Below you will find 16 crystals that contain scandium, together with their band gap, mean nearest-neighbour distance and effective electron mass. These numbers were calculated using VASP and r2SCAN. The mean atomic mass is included for comparison. It follows from the formula rather than from the calculations.

\begin{tabular}{lrrrr}
\hline
crystal & band gap (eV) & mean nearest-neighbour distance (Å) & mean atomic mass (u) & electron mass (mₑ) \\
\hline
ScH3C3O6 (R3m) & 4.02 & 1.26 & 13.85 & 1.20 \\
Sc3Al3B2N8 (Pm) & 2.40 & 1.78 & 21.84 & 0.43 \\
Sc2Si2O7 (Fd-3m) & 4.32 & 1.84 & 23.46 & 1.81 \\
K2ScBO4 (F-43m) & 3.59 & 1.98 & 24.74 & 0.47 \\
Sc3Ga5N8 (I-4m2) & 2.49 & 1.99 & 37.22 & 0.26 \\
LaMgScO4 (P4/nmm) & 2.59 & 2.03 & 38.88 & 0.75 \\
LaLuScAlO6 (R3) & 4.42 & 2.03 & 48.18 & 0.77 \\
ScAl2InN4 (I-4m2) & 2.39 & 2.03 & 33.72 & 0.53 \\
Sc5AlN6 (R32) & 1.04 & 2.06 & 27.98 & 0.47 \\
Sc4Al3N7 (R3m) & 0.68 & 2.14 & 25.63 & 0.40 \\
Y2Sc4AlGaN8 (P1) & 0.96 & 2.15 & 35.40 & 0.33 \\
Sc2AlInN4 (Pmm2) & 1.61 & 2.18 & 35.97 & 0.56 \\
Sc2In2BN5 (R3m) & 1.31 & 2.18 & 40.04 & 0.38 \\
YSc2InN4 (Cmmm) & 1.16 & 2.31 & 43.71 & 0.34 \\
ScNiP (half-Heusler) & 0.67 & 2.45 & 44.87 & 1.09 \\
Sc3AlGa4As8 (Pm) & 1.10 & 2.49 & 65.01 & 0.10 \\
\hline
\end{tabular}

As a rule, crystals with a larger band gap have a smaller mean nearest-neighbour distance, though there are exceptions. Not every pair follows this. The mean nearest-neighbour distance of LaLuScAlO6 (2.03 Å) is larger than that of Sc3Al3B2N8 (1.78 Å), even though LaLuScAlO6 has a larger band gap, 4.42 eV against 2.40 eV. The largest band gap in this table is that of LaLuScAlO6, 4.42 eV, while the smallest is that of ScNiP, 0.67 eV. Splitting the table in two is useful here: the 5 crystals that contain oxygen average 3.79 eV in band gap, and the others average 1.44 eV.